The table lists the elastic constant C33, elastic constant C44, Poisson's ratio and maximum zone-centre phonon frequency without LO shift of 8 crystals of space group R-3 that contain oxygen, calculated with PBEsol in VASP.

| crystal | C33 (GPa) | C44 (GPa) | Poisson's ratio | max. phonon at Γ, no LO shift (cm⁻¹) |
|---|---|---|---|---|
| Li2TaAsO6 | 306.9 | 140 | 0.226 | 870.04 |
| Mg6WSO12 | 248.9 | 84 | 0.275 | 854.15 |
| TeSO6 | 356.2 | 211 | 0.120 | 773.13 |
| Li2NbBiO6 | 206.9 | 90 | 0.248 | 752.11 |
| ScAlBi2O6 | 222.1 | 67 | 0.245 | 687.76 |
| CdTiO3 | 214.2 | 39 | 0.357 | 674.59 |
| ScGaBi2O6 | 180.4 | 53 | 0.259 | 666.31 |
| ScInBi2O6 | 137.7 | 46 | 0.261 | 636.12 |

Among these crystals, the maximum zone-centre phonon frequency without LO shift is highest for Li2TaAsO6 and lowest for ScInBi2O6, at 870.04 cm⁻¹ and 636.12 cm⁻¹ respectively. There is a tendency for a higher elastic constant C33 to go with a higher maximum zone-centre phonon frequency without LO shift.

One counterexample is TeSO6, whose elastic constant C33 of 356.2 GPa is higher than that of Li2TaAsO6 (306.9 GPa), although its maximum zone-centre phonon frequency without LO shift, 773.13 cm⁻¹, is lower than the 870.04 cm⁻¹ of Li2TaAsO6. Along ScAlBi2O6 687.76 cm⁻¹, ScGaBi2O6 666.31 cm⁻¹, ScInBi2O6 636.12 cm⁻¹, one element changes down a single group, and each step brings a smaller value of the maximum zone-centre phonon frequency without LO shift. Some of the crystals considered here exist only on paper, and calculations like these do not show whether all of them can be made.